For 8 crystals of three elements, the table gives band gaps. The values come from HSE06@PBE calculations that I run in GPAW. These values use structures that I first relax with PBEsol. I include the mean atomic mass for comparison, but it comes straight from the formula, not from the calculations.

```json
[
  {"crystal": "Si3Ge2C3", "structure": "Fmm2", "mean atomic mass (u)": 33, "band gap (eV)": 1.12},
  {"crystal": "K4SnO4", "structure": "P-1", "mean atomic mass (u)": 38, "band gap (eV)": 4.08},
  {"crystal": "LaBr2Cl", "structure": "Pm", "mean atomic mass (u)": 84, "band gap (eV)": 5.73},
  {"crystal": "CaTeO4", "structure": "P6_222", "mean atomic mass (u)": 39, "band gap (eV)": 4.22},
  {"crystal": "GeSnO4", "structure": "Pnc2", "mean atomic mass (u)": 43, "band gap (eV)": 3.10},
  {"crystal": "Hf2SN2", "structure": "Immm", "mean atomic mass (u)": 83, "band gap (eV)": 3.28},
  {"crystal": "Na4BrCl3", "structure": "Pm-3m", "mean atomic mass (u)": 35, "band gap (eV)": 6.13},
  {"crystal": "Hf3SnO8", "structure": "I-42m", "mean atomic mass (u)": 65, "band gap (eV)": 5.43}
]
```

I see no clear relation between the mean atomic mass and the band gap in this table. Na4BrCl3 has the largest band gap in the table, 6.13 eV, and Si3Ge2C3 the smallest, 1.12 eV. The mean atomic mass hardly separates LaBr2Cl (84 u) from Hf2SN2 (83 u), while the band gap does: 5.73 eV for LaBr2Cl, 3.28 eV for Hf2SN2.